For 14 point defects in crystals that contain germanium we list here the outward shift of the neighbours and density of states near the Fermi level, which were obtained from calculations with PBEsol, carried out in the unnamed code.

```
crystal   crystal structure                                                       defect  mean outward shift of neighbours (Å)  DOS within 0.4 eV of the Fermi level (states/eV per atom)
Ni8Ge                I4/mmm        Ni vacancy (next to 1 Ge and 11 Ni), cell of 26 atoms                                 -0.03                                                        1.5
Ti5Ge3             P6_3/mcm                                 Ge vacancy, cell of 31 atoms                                 -0.02                                                        0.9
SrNi2Ge            P6_3/mmc                          Ni-on-Ge antisite, cell of 32 atoms                                 -0.02                                                        0.7
Ti5Ge3N            P6_3/mcm                           N-on-Ge antisite, cell of 36 atoms                                 -0.07                                                        0.6
Ti4Si3Ge               P2/m            Ge-on-Si antisite (site 3 of 3), cell of 32 atoms                                  0.03                                                        0.6
Nb5Ge3B            P6_3/mcm                                 Ge vacancy, cell of 35 atoms                                 -0.03                                                        0.5
NiPdGe               Pmn2_1            Ge-on-Pd antisite (site 1 of 2), cell of 24 atoms                                  0.00                                                        0.4
Pt4Si3Ge                 Pm                   Pt vacancy (site 1 of 4), cell of 31 atoms                                 -0.10                                                        0.3
Ge3Sn                  P3m1                                 Sn vacancy, cell of 35 atoms                                 -0.59                                                        0.2
Sc3GeN2            P6_3/mmc                   Sc vacancy (6-fold site), cell of 35 atoms                                  0.16                                                        0.2
SiGeSn2                P3m1  Sn-on-Ge antisite (next to 1 Ge and 3 Sn), cell of 32 atoms                                  0.11                                                        0.2
Si7Ge                    R3                          Si-on-Ge antisite, cell of 32 atoms                                 -0.05                                                        0.1
Si3Ge4C                 R3m                           Si-on-C antisite, cell of 32 atoms                                  0.27                                                        0.1
Si2Ge3Sn               P3m1                          Ge-on-Sn antisite, cell of 24 atoms                                 -0.12                                                        0.1
```

In this table the outward shift of the neighbours does not follow the density of states near the Fermi level in any evident manner.